## Crystals that contain indium: calculated effective electron mass and minimum direct gap

This screening covered 15 crystals that contain indium. Their effective electron mass and minimum direct gap were computed with PBE+D3(BJ) in CP2K and are collected in the table. The crystal structures used here had been relaxed beforehand with PBEsol.

```
crystal,electron mass (mₑ),minimum direct gap (eV)
AlIn5As3P3 (P3m1),0.03,0.35
Al2GaIn2Sb5 (Cm),0.03,0.41
AlIn4AsP4 (Imm2),0.07,0.79
Ga2InN3 (R3),0.10,0.86
LiInPI (R3m),0.38,1.01
AlGaIn4P6 (Cm),0.09,1.03
AlGaInP3 (P3m1),0.20,1.22
Ga5InN6 (Cm),0.14,1.28
GaIn3O6 (R32),0.17,1.46
AlGaIn2O6 (Cm),0.23,1.58
Al2Ga3InN6 (Cm),0.20,1.78
Ga3InO6 (Cm),0.22,1.84
NaInO2 (R-3m),0.28,2.17
In2SiGeO7 (Cm),0.30,2.48
Al2GaInO6 (Cm),0.31,3.01
```

The 6 crystals that contain oxygen have a mean effective electron mass of 0.25 mₑ, compared with 0.14 mₑ for the rest. In this set, a larger effective electron mass generally comes with a larger minimum direct gap, although the relation is not strict. The rule does not hold for every pair. Although LiInPI has the larger effective electron mass (0.38 mₑ, compared with 0.20 mₑ for Al2Ga3InN6), its minimum direct gap of 1.01 eV is smaller than the 1.78 eV of Al2Ga3InN6.

These results say nothing about whether each crystal can be made, and some of them exist only on paper.